**Density of states near the Fermi level and net spin moment per atom in a set of films with (11-20) faces**

The unnamed code was used with r2SCAN for all entries. The table holds density of states near the Fermi level and net spin moment per atom. It covers 13 films with (11-20) faces. These calculations used fixed structures. They had been relaxed earlier with PBEsol.

```
crystal	crystal structure	film	DOS within 0.2 eV of the Fermi level (states/eV per atom)	net moment per atom (μB)
Na2MnN2(11-20)	P-3m1	8.9 Å	0.3	0.462
CoCu2Ag(11-20)	P3m1	3.9 Å	0.4	0.457
CoCu(11-20)	WC type	6.1 Å	0.5	0.926
MnNiSb2(11-20)	–	8 Å, Ni at the surface	0.6	0.774
CoW(11-20)	WC type	4.0 Å	0.7	0.828
CoCu2Ru(11-20)	P3m1	7.7 Å	0.7	0.667
CoAg(11-20)	WC type	5.3 Å	0.7	0.947
CoPd(11-20)	WC type	8.0 Å	0.8	1.200
CoNiPd(11-20)	P3m1	5.2 Å	0.9	1.019
FeCo3Ni3Pd2(11-20)	–	8 Å, Fe at the surface	0.9	1.322
InCo3Ni3Pd2(11-20)	–	8 Å, In at the surface	0.9	0.947
Co3Ru4(11-20)	R-3m	5.2 Å	1.1	0.890
Co2RhRu2(11-20)	R3m	6.5 Å	1.2	0.960
```

Compare the net spin moment per atom with the density of states near the Fermi level. Crystals with a larger net spin moment per atom mostly have a higher density of states near the Fermi level too. This is a tendency, not a rule. An exception is CoPd(11-20) compared with Co3Ru4(11-20). Its net spin moment per atom is larger: 1.200 μB versus 0.890 μB. Its density of states near the Fermi level is lower: 0.8 states/eV per atom versus 1.1 states/eV per atom. The top value of the net spin moment per atom belongs to FeCo3Ni3Pd2(11-20): 1.322 μB. The bottom value belongs to CoCu2Ag(11-20): 0.457 μB.